**Gallium-doped crystals: change in volume per atom and distance to the site's neighbours**

Listed below are 14 gallium-doped crystals together with their change in volume per atom and distance to the site's neighbours, each obtained from an r2SCAN calculation in VASP.

| crystal | crystal structure | defect | change in volume (%) | mean distance to neighbours (Å) |
|---|---|---|---|---|
| Zn3Al5 | P2/m | Ga-doped, cell of 32 atoms | 0.420 | 2.82 |
| Ru4SiGe3 | R3 | Ga-doped, cell of 32 atoms | 0.402 | 2.52 |
| Si3Ge | P-3m1 | Ga-doped, cell of 32 atoms | −0.013 | 2.39 |
| Si11Sn | P-4m2 | Ga-doped, cell of 48 atoms | −0.977 | 2.41 |
| Li2CdAu | Heusler | Ga-doped, cell of 32 atoms | −0.790 | 2.66 |
| HfN | rock salt | Ga-doped, cell of 32 atoms | −0.694 | 2.17 |
| V2AlC | P6_3/mmc | Ga-doped, cell of 32 atoms | −0.064 | 2.80 |
| Si5C | P-6m2 | Ga-doped, cell of 36 atoms | −0.003 | 2.31 |
| MgH2 | rutile | Ga-doped, cell of 48 atoms | 0.221 | 1.87 |
| Co2NiRuSi8 | P4/mmm | Ga-doped, cell of 24 atoms | 3.685 | 2.52 |
| Ti2CuS4 | spinel | Ga-doped, cell of 28 atoms | 0.992 | 2.28 |
| BaPtSb | P-6m2 | Ga-doped, cell of 24 atoms | −1.216 | 2.47 |
| Al2AsN | Cm | Ga-doped, cell of 32 atoms | 0.097 | 1.99 |
| TiN | rock salt | Ga-doped, cell of 32 atoms | 0.132 | 2.10 |

The change in volume per atom ranges from −1.216 % for Ga-doped BaPtSb up to 3.685 % for Ga-doped Co2NiRuSi8. The change in volume per atom and the distance to the site's neighbours do not appear to be related in any consistent way here.